**Films that contain aluminium compared by mean nearest-neighbour distance, surface energy and band gap**

Collected here are 14 films that contain aluminium together with their mean nearest-neighbour distance, surface energy and band gap, as calculated in the unnamed code with PBE.

```
crystal             crystal structure    film  mean nearest-neighbour distance (Å)  surface energy (J/m²)  band gap (eV)
Al3NiPt(11-20)                   P3m1   4.1 Å                                 2.49                   1.50           0.00
Al4CuIr(11-20)                   R-3m   4.1 Å                                 2.46                   1.38           0.00
Al2CoRh(110)                   P4/mmm   4.2 Å                                 2.47                   2.07           0.00
Al2Pt(100)                     I4/mcm  12.2 Å                                 2.58                   1.35           0.00
Al2Cu2Pt(001)                    C2/m  13.4 Å                                 2.51                   1.44           0.00
AlCu3(001)                       Pmmn   9.1 Å                                 2.55                   1.28           0.00
Al2Ga2SbAs3(11-20)                R3m   6.2 Å                                 2.50                   0.59           0.29
La2AlFeO6(11-20)                  R-3  11.1 Å                                 2.00                   0.90           0.38
Sc3AlN4(010)                     C2/m   7.8 Å                                 2.04                   2.59           0.66
AlGaPN(11-20)                     R3m   7.0 Å                                 1.94                   0.35           0.69
Al4SiC2(11-20)                   R-3m   3.6 Å                                 2.00                   1.12           0.72
Al2PN(11-20)                     P3m1  12.2 Å                                 2.00                   0.13           0.77
Al2Ga3P5(11-20)                   R3m   7.8 Å                                 2.35                   0.80           1.35
AlN(11-20)                   wurtzite   7.8 Å                                 1.85                   2.22           2.70
```

The mean nearest-neighbour distance ranges from 1.85 Å for AlN(11-20) up to 2.58 Å for Al2Pt(100). Crystals with a larger mean nearest-neighbour distance tend to have a smaller band gap. Al2Ga2SbAs3(11-20) and Al4CuIr(11-20) provide a counterexample. The mean nearest-neighbour distance of Al2Ga2SbAs3(11-20) is larger (2.50 Å against 2.46 Å), but the band gap of Al2Ga2SbAs3(11-20) is larger (0.29 eV against 0.00 eV).